# Data set: maximum atomic spin moment, distance to the site's neighbours and substitution energy of ruthenium-doped crystals

This data set lists the maximum atomic spin moment, distance to the site's neighbours and substitution energy of 9 ruthenium-doped crystals, all calculated with PBEsol in VASP.

```
crystal,crystal structure,defect,max. spin moment of an atom (μB),mean distance to neighbours (Å),substitution energy (eV)
AlCo,R-3m,"Ru-doped, cell of 32 atoms",0.637,2.6075,-0.1
Co5Pd,R32,"Ru-doped, cell of 24 atoms",1.766,2.5429,0.7
FeCo2Si,Heusler,"Ru-doped, cell of 32 atoms",2.733,2.4964,1.2
Co,fcc,"Ru-doped, cell of 27 atoms",1.685,2.4867,0.8
Fe7Co,Im-3m,"Ru-doped, cell of 32 atoms",2.336,2.4648,0.6
GaCuSe2,I-42d,"Ru-doped, cell of 32 atoms",0.550,2.3731,2.5
AlFeBi2O6,R3,"Ru-doped, cell of 40 atoms",3.894,2.0181,1.4
VO2,P4_2/mnm,"Ru-doped, cell of 24 atoms",0.847,1.9839,3.7
TaNbO5,Pmc2_1,"Ru-doped, cell of 28 atoms",0.572,1.8751,8.2
```

The distances to the site's neighbours and substitution energies in the table broadly move in opposite directions, so that a crystal with a larger distance to the site's neighbours usually has a lower substitution energy. An example that runs the other way is Ru-doped FeCo2Si, whose distance to the site's neighbours of 2.4964 Å is larger than the 2.4648 Å of Ru-doped Fe7Co, while its substitution energy, 1.2 eV, is higher than the 0.6 eV found for Ru-doped Fe7Co. Splitting the table into the 3 crystals that contain oxygen and all others gives mean substitution energies of 4.4 eV and 0.9 eV, respectively. Among the crystals listed, the highest substitution energy belongs to Ru-doped TaNbO5 (8.2 eV) and the lowest substitution energy to Ru-doped AlCo (-0.1 eV). Every defect is treated as neutral, and its energy is given for the exchange of atoms with the pure elements.